Computed mean nearest-neighbour distance and Fermi velocity for crystals of two elements

The entries in the table are the mean nearest-neighbour distance and Fermi velocity of 17 crystals of two elements, computed with r2SCAN in the unnamed code.

| crystal | structure | mean nearest-neighbour distance (Å) | mean Fermi velocity (×10⁵ m/s) |
|---|---|---|---|
| SiC | WC type | 2.082 | 11.5 |
| Pt2Ge | I4/mmm | 2.537 | 10.9 |
| AlPt | CsCl type | 2.655 | 10.0 |
| GaSe | rock salt | 2.735 | 9.7 |
| PtBi | NiAs type | 2.825 | 9.5 |
| IrSn | NiAs type | 2.699 | 8.5 |
| SnC | WC type | 2.440 | 8.3 |
| SrHg | CsCl type | 3.436 | 6.7 |
| Ir2B | antifluorite | 2.296 | 6.5 |
| Pt2W | Immm | 2.729 | 5.8 |
| TaNb3 | Fm-3m | 2.861 | 5.4 |
| LaCd2 | P6/mmm | 3.107 | 5.1 |
| TiMo3 | Immm | 2.695 | 5.1 |
| NbCu2 | Immm | 2.610 | 4.8 |
| PtRh2 | Immm | 2.705 | 4.1 |
| ZrH2 | fluorite | 2.078 | 2.7 |
| TiCu | P3m1 | 2.595 | 2.1 |

The highest Fermi velocity in the table belongs to SiC (11.5 ×10⁵ m/s), the lowest to TiCu (2.1 ×10⁵ m/s). The Fermi velocity does not follow the mean nearest-neighbour distance in any recognisable way here. GaSe and PtRh2 have nearly the same mean nearest-neighbour distance (2.735 Å and 2.705 Å), but clearly different values of Fermi velocity, 9.7 ×10⁵ m/s and 4.1 ×10⁵ m/s.